# Table of mean nearest-neighbour distance, surface energy, electron affinity and minimum direct gap for films that contain arsenic

The table below collects the mean nearest-neighbour distance, surface energy, electron affinity and minimum direct gap for 16 films that contain arsenic. Every value comes from a PBEsol calculation carried out in GPAW.

| crystal | crystal structure | film | mean nearest-neighbour distance (Å) | surface energy (J/m²) | electron affinity (eV) | minimum direct gap (eV) |
|---|---|---|---|---|---|---|
| In6SbAs5(010) | Cm | 19.6 Å | 2.638 | 0.565 | 4.441 | 0.3 |
| K4ZnAsP(11-20) | R3m | 8.5 Å | 2.774 | 0.331 | 2.547 | 0.3 |
| Al2GaAs3(010) | Imm2 | 6.0 Å | 2.454 | 0.875 | 4.966 | 0.7 |
| Al2BAs3(11-20) | P3m1 | 9.5 Å | 2.245 | 0.601 | 4.500 | 0.7 |
| Ga2InSbAs2(11-20) | P3m1 | 8.4 Å | 2.515 | 0.541 | 3.978 | 0.9 |
| GaIn2As3(100) | Imm2 | 8.4 Å | 2.514 | 0.568 | 3.985 | 1.0 |
| In2SbAs(11-20) | P3m1 | 8.9 Å | 2.660 | 0.390 | 3.961 | 1.0 |
| GaAlAs2(010) | Pmc2_1 | 13.8 Å | 2.438 | 0.706 | 3.913 | 1.2 |
| Ga2SbAs(11-20) | P3m1 | 8.3 Å | 2.490 | 0.479 | 3.935 | 1.2 |
| Al3As2P(010) | Cc | 11.9 Å | 2.386 | 0.899 | 4.505 | 1.4 |
| AlAs(110) | zinc blende | 18.1 Å | 2.450 | 0.818 | 4.504 | 1.4 |
| AlBAs2(11-20) | R3m | 3.7 Å | 2.095 | 0.543 | 4.075 | 1.5 |
| Al2BiAs(11-20) | P3m1 | 4.2 Å | 2.489 | 0.440 | 3.691 | 1.6 |
| AlInSbAs(11-20) | P3m1 | 4.3 Å | 2.511 | 0.474 | 3.733 | 1.7 |
| Al2AsP(100) | Pmn2_1 | 9.8 Å | 2.368 | 0.804 | 3.996 | 1.7 |
| Al4GaAs5(100) | Imm2 | 4.0 Å | 2.402 | 0.656 | 3.752 | 1.8 |

In general, the electron affinity follows the surface energy: where the surface energy is higher, the electron affinity is usually larger too. An example that runs the other way is GaAlAs2(010), whose surface energy of 0.706 J/m² is higher than the 0.543 J/m² of AlBAs2(11-20), while its electron affinity, 3.913 eV, is smaller than the 4.075 eV found for AlBAs2(11-20).